Using the unnamed code with HSE06, we computed the density, volume per atom and density of states near the Fermi level for a set of 9 crystals that contain platinum, listed in the table that follows. Unlike the other columns, the mean atomic mass is taken straight from the formula.

| crystal | density (g/cm³) | volume per atom (Å³) | mean atomic mass (u) | DOS within 0.2 eV of the Fermi level (states/eV per atom) |
|---|---|---|---|---|
| CoPtSi2 (Pmc2_1) | 9.90 | 13.00 | 77.55 | 0.1 |
| Pt2Si (P-62m) | 16.07 | 14.40 | 139.41 | 0.1 |
| AlPt (CsCl type) | 12.81 | 14.40 | 111.03 | 0.3 |
| Fe2PtSn (F-43m) | 11.60 | 15.23 | 106.37 | 0.3 |
| Pt3Ru3W2 (P-6m2) | 18.17 | 14.35 | 157.02 | 0.5 |
| Ta3Pt (Pm-3n) | 17.82 | 17.20 | 184.48 | 0.9 |
| Pt3Rh (P4/mmm) | 19.37 | 14.74 | 172.04 | 1.2 |
| PdPt2 (I4/mmm) | 18.34 | 14.98 | 165.53 | 1.2 |
| PtRh (P4/mmm) | 17.32 | 14.29 | 149.00 | 1.3 |

The density of states near the Fermi level and the density follow each other fairly well. A higher density of states near the Fermi level usually means a higher density. An exception to this trend shows up with Fe2PtSn and Pt2Si. Although Fe2PtSn has the higher density of states near the Fermi level of the two (0.3 states/eV per atom against 0.1 states/eV per atom), its density is lower, at 11.60 g/cm³ against 16.07 g/cm³.